## Crystals that contain gallium, maximum zone-centre phonon frequency without LO shift and longitudinal speed of sound

For 7 crystals that contain gallium, we calculated the maximum zone-centre phonon frequency without LO shift and longitudinal speed of sound with PET-OMAD-S, using UPET. The results are collected in the following table.

| crystal | max. phonon at Γ, no LO shift (cm⁻¹) | longitudinal speed of sound (km/s) |
|---|---|---|
| GaAuO2 (P6_3/mmc) | 682.57 | 4.890 |
| Ga2In2AsN3 (Cm) | 549.36 | 4.943 |
| Li2AlGaSe4 (I-4) | 359.01 | 3.949 |
| GaAlSb2 (Pmc2_1) | 313.01 | 4.143 |
| GaIn2Sb3 (Imm2) | 201.13 | 3.618 |
| Ga4Ag3 (I4/mmm) | 158.66 | 3.150 |
| GaIn3Te4 (Pmmm) | 124.23 | 3.216 |

On the whole, a higher maximum zone-centre phonon frequency without LO shift tends to come with a higher longitudinal speed of sound. An exception: GaAuO2 has a maximum zone-centre phonon frequency without LO shift of 682.57 cm⁻¹ and Ga2In2AsN3 one of 549.36 cm⁻¹, so the maximum zone-centre phonon frequency without LO shift of GaAuO2 is higher. Even so, the longitudinal speed of sound of GaAuO2 (4.890 km/s) is lower than that of Ga2In2AsN3 (4.943 km/s). The highest maximum zone-centre phonon frequency without LO shift in the table belongs to GaAuO2, with 682.57 cm⁻¹, and the lowest to GaIn3Te4, with 124.23 cm⁻¹.